The table lists the substitution energy and change in volume per atom of 12 point defects in crystals that contain silicon, calculated with MACE-MPA-0 in MACE.

\begin{tabular}{lrrrr}
\hline
crystal & crystal structure & defect & substitution energy (eV) & change in volume (\%) \\
\hline
CrCo2Si & Heusler & Mn-doped, cell of 32 atoms & -0.56 & -0.36 \\
Si3N4 & I-43d & S-doped, cell of 28 atoms & 3.23 & 4.48 \\
Ti3Co3SiGe2 & P-6 & Sb-doped, cell of 27 atoms & 0.94 & 2.00 \\
Si3Ge3N8 & Pm & O-doped, cell of 28 atoms & -1.81 & 0.49 \\
SiGe4Sn3 & P-43m & Al-doped, cell of 32 atoms & -0.07 & -0.84 \\
Co4Si3Ge & R3 & Al-doped, cell of 32 atoms & 1.91 & 1.64 \\
TiSiGe & F222 & As-doped, cell of 36 atoms & -0.02 & 0.46 \\
Si2Ge3Sn & Cm & Ga-doped, cell of 24 atoms & -0.25 & -1.91 \\
CoNi3Si8 & Pm-3m & Pt-doped, cell of 24 atoms & 0.17 & 2.69 \\
Be2SiGeAs4 & I-4 & Ga-doped, cell of 40 atoms & -0.05 & 0.95 \\
SiO2 & P4\_2/mnm & Ge-doped, cell of 24 atoms & 3.12 & 2.27 \\
Si5Sn3 & P3m1 & Mg-doped, cell of 32 atoms & 0.81 & 1.34 \\
\hline
\end{tabular}

The table shows a broad positive relation between substitution energy and change in volume per atom: a higher substitution energy usually accompanies a larger change in volume per atom. Counter to this, Al-doped SiGe4Sn3 combines a higher substitution energy than O-doped Si3Ge3N8 (-0.07 eV against -1.81 eV) with a smaller change in volume per atom (-0.84 % against 0.49 %). Extremes of change in volume per atom: maximum 4.48 % (S-doped Si3N4), minimum -1.91 % (Ga-doped Si2Ge3Sn). All defects are taken as neutral, and their energies are for atoms exchanged with the pure elements.